Elastic constant C44, density, formation energy and elastic constant C11 of selected crystals of space group Pa-3

Using VASP 6.6.1 at the PBE level, the elastic constant C44, density, formation energy and elastic constant C11 were obtained for 6 crystals of space group Pa-3. They are listed below.

```
crystal  C44 (GPa)  density (g/cm³)  formation energy (eV/atom)  C11 (GPa)
PtSb2         43.8             10.4                       -0.47      207.2
PtP2          94.0              9.0                       -0.72      396.2
SnO2         101.9              7.2                       -1.54      314.7
PdSe2         24.4              7.1                       -0.26       99.9
FeS2         111.6              5.0                       -0.51      398.1
GaP           54.8              4.4                       -0.25      143.6
```

On the whole, the elastic constant C44 is higher where the elastic constant C11 is higher. Compare PtSb2 with GaP: the elastic constant C11 is 207.2 GPa and 143.6 GPa respectively, so PtSb2 has the higher elastic constant C11, yet its elastic constant C44 is lower (43.8 GPa against 54.8 GPa). The highest elastic constant C44 belongs to FeS2 (111.6 GPa) and the lowest to PdSe2 (24.4 GPa).